**Crystals that contain gold: density, formation energy and volume per atom**

We report density, formation energy and volume per atom of 14 crystals that contain gold, all computed with optB88-vdW using VASP.

```
crystal                density (g/cm³)  formation energy (eV/atom)  volume per atom (Å³)
Au5W3 (Im-3m)                    18.50                        0.72                 17.23
GaAu5P (P4/mmm)                  13.95                        0.08                 18.47
Au5Pt3 (R-3m)                    19.10                        0.03                 17.06
CuAu3 (Cu3Au type)               16.38                       -0.03                 16.58
In2Ag9Au (Cmmm)                  10.49                       -0.03                 18.43
In3Ni2Au (Cmmm)                   9.44                       -0.17                 19.31
AgAuPd2Sn (P3m1)                 10.90                       -0.18                 19.39
GaAuPd2Sn (P3m1)                 10.43                       -0.29                 19.05
SrCuAuGe2 (I-4m2)                 8.00                       -0.45                 20.49
AuBiO2 (P4mm)                    11.41                       -0.52                 15.94
HfAlAu (half-Heusler)            10.85                       -0.56                 20.54
Ba2AgAuBi2 (P-6m2)                8.32                       -0.79                 33.19
Sr2AuAs (Heusler)                 6.75                       -1.10                 27.52
Ca2AuAs (Heusler)                 6.22                       -1.11                 23.48
```

Volume per atom and density tend to move in opposite directions across the table. One departure: Au5W3 exceeds AuBiO2 in volume per atom (17.23 Å³ against 15.94 Å³), while its density of 18.50 g/cm³ is higher than the 11.41 g/cm³ of AuBiO2. Au5W3 is denser than AuBiO2 despite its larger volume per atom, because its mean atomic mass is higher (192.0 u against 109.5 u).